## Crystals that contain boron: density of states near the Fermi level and net spin moment per atom

The table lists the density of states near the Fermi level and net spin moment per atom of 9 crystals that contain boron. All values were calculated with PBEsol in FLEUR. The structures used here had been relaxed with PBE.

| crystal | DOS within 0.2 eV of the Fermi level (states/eV per atom) | net moment per atom (μB) |
|---|---|---|
| Co3NiB2 (Fmm2) | 1.2 | 0.443 |
| Fe3CoB4 (Imm2) | 0.6 | 0.529 |
| FeCoB2 (P2_1/m) | 0.7 | 0.260 |
| Zr2CrB2 (P4/mbm) | 0.7 | 0.165 |
| FeB (Pnma) | 0.8 | 0.585 |
| AlFe2B2 (Cmmm) | 0.4 | 0.511 |
| CoPd3B2 (Fmm2) | 0.6 | 0.188 |
| CoPdB (Fmmm) | 0.9 | 0.347 |
| FeNi3B2 (Fmm2) | 0.8 | 0.340 |

The net spin moment per atom is largest for FeB and smallest for Zr2CrB2. The net spin moment per atom shows no clear trend with the density of states near the Fermi level. Crystals that contain iron (5 of them) have a mean net spin moment per atom of 0.445 μB, compared with 0.286 μB for the others.